### Effective electron mass and band gap for a set of crystals that contain oxygen

The table below lists effective electron mass and band gap for 12 crystals that contain oxygen, all calculated at the LDA level with CP2K. Some of these crystals exist only on paper, and calculations like these do not tell whether all of them can be made.

| crystal | structure | electron mass (mₑ) | band gap (eV) |
|---|---|---|---|
| ScBO3 | R-3c | 1.34 | 4.3 |
| TiO2 | C2/m | 1.86 | 2.8 |
| ZnCdSn2O6 | R3 | 0.18 | 1.2 |
| LaYGa2O6 | P4/mmm | 0.45 | 2.9 |
| BiClO | P4/nmm | 0.36 | 2.4 |
| Zn2AlAgSO3 | Cm | 0.20 | 0.4 |
| TiPb3O6 | P4/mmm | 0.23 | 0.8 |
| ZrTi2GeO8 | P2 | 0.91 | 2.7 |
| Zn2Al3GaO8 | Cm | 0.32 | 2.4 |
| La2ZnSnO6 | R-3 | 0.52 | 3.2 |
| ZrSiN2O | Cm | 1.07 | 2.7 |
| YInCu2O4 | C2/m | 0.52 | 1.2 |

Ranked by band gap, ScBO3 stands at the top with 4.3 eV and Zn2AlAgSO3 at the bottom with 0.4 eV. With some exceptions, the crystals whose effective electron mass is larger also show a larger band gap. Against this trend, ZrTi2GeO8 has a larger effective electron mass than LaYGa2O6 (0.91 mₑ and 0.45 mₑ), but its band gap of 2.7 eV is smaller than the 2.9 eV of LaYGa2O6.